Calculations with MACE-MPA-0 in MACE 0.3.16 were carried out for 20 point defects in crystals that contain carbon. The table lists the resulting distance to the site's neighbours and change in volume per atom.

```
crystal    crystal structure                      defect  mean distance to neighbours (Å)  change in volume (%)
Si5Ge2C3                  Cm                     16.7% B                            1.995                  0.84
Si2GeC                  P3m1  As-doped, cell of 36 atoms                            2.410                  6.69
HfTa2NbC4               Cmmm                    12.5% Zr                            2.318                  0.95
ZrSiC2                   R3m  Ga-doped, cell of 28 atoms                            2.240                  1.32
Ge5C                   P-62m                      25% As                            1.963                  5.08
SiGe6C                  P3m1   B-doped, cell of 32 atoms                            2.088                 -4.10
Ti6AlInC2             P4/mmm  Zn-doped, cell of 40 atoms                            2.899                 -0.28
SiC              zinc blende                      3.7% P                            2.161                  2.07
Ta2GaC              P6_3/mmc   B-doped, cell of 32 atoms                            2.225                  0.64
Nb2CN                  P-6m2  Cl-doped, cell of 48 atoms                            2.399                  1.50
In2CS                    R3m                      25% As                            2.590                  7.10
VC                 rock salt   N-doped, cell of 32 atoms                            2.136                 -0.05
Zr3CN                    R3c   S-doped, cell of 30 atoms                            2.474                  2.50
Hf4NbC5               I4/mmm                       10% O                            2.340                 -0.67
Ca3TeC                 Pm-3m                    12.5% As                            3.472                 -1.37
Zr2Hf2C3N               R-3m  Cl-doped, cell of 32 atoms                            2.518                  1.91
Zr2CN                 P4/mmm   S-doped, cell of 32 atoms                            2.484                  2.36
HfNb3C2N2              P-6m2   B-doped, cell of 32 atoms                            2.292                  0.78
Ti5CN4                  I4/m  Mo-doped, cell of 30 atoms                            2.160                  0.22
Ti3AlC2             P6_3/mmc   V-doped, cell of 48 atoms                            2.004                 -0.86
```

The distance to the site's neighbours was largest for Ca3TeC with 12.5% As (3.472 Å) and smallest for Ge5C with 25% As (1.963 Å). Across these crystals, the distance to the site's neighbours gave no useful indication of the change in volume per atom. A pair with almost equal distance to the site's neighbours but distinct change in volume per atom was As-doped Si2GeC and Cl-doped Nb2CN: 2.410 Å and 2.399 Å, against 6.69 % and 1.50 %.